This table covers 17 crystals that contain sulfur. Its columns hold the formation energies, which we obtain from rVV10 calculations in VASP. Unlike the other columns, the mean atomic mass is not a calculated result but follows from the formula.

| crystal | structure | formation energy (eV/atom) | mean atomic mass (u) |
|---|---|---|---|
| H6C8S | P2_1 | -0.08 | 8.9 |
| W2Sn2Te3SeS4 | P3m1 | -0.19 | 99.6 |
| Pd2TeSeS2 | P2_1 | -0.29 | 80.6 |
| PdSeS | P2_1/c | -0.30 | 72.5 |
| FePS3 | C2/m | -0.34 | 36.6 |
| Ge2SeS | P2_1/m | -0.34 | 64.1 |
| WGeSe2S2 | Cm | -0.36 | 79.8 |
| MoSnSe2S2 | Cm | -0.41 | 72.8 |
| InGeSbS4 | R3m | -0.45 | 62.5 |
| Ga4Se3S | Cm | -0.59 | 68.5 |
| TaPt2S6 | C2/m | -0.61 | 84.8 |
| WMo3Se6S2 | P3m1 | -0.64 | 84.1 |
| NbMo2SnS8 | P-6m2 | -0.75 | 55.0 |
| CrMoS4 | P-6m2 | -0.84 | 46.0 |
| LiAlS2 | I-42d | -1.44 | 24.5 |
| Hf3TiSe3S5 | P3m1 | -1.48 | 81.7 |
| ZrHfTi2S8 | P-1 | -1.55 | 51.8 |

The mean atomic mass does not follow the formation energy in any clear way across these crystals.

Calculations of this kind do not tell us whether all of these crystals can be made. Some of them exist only on paper.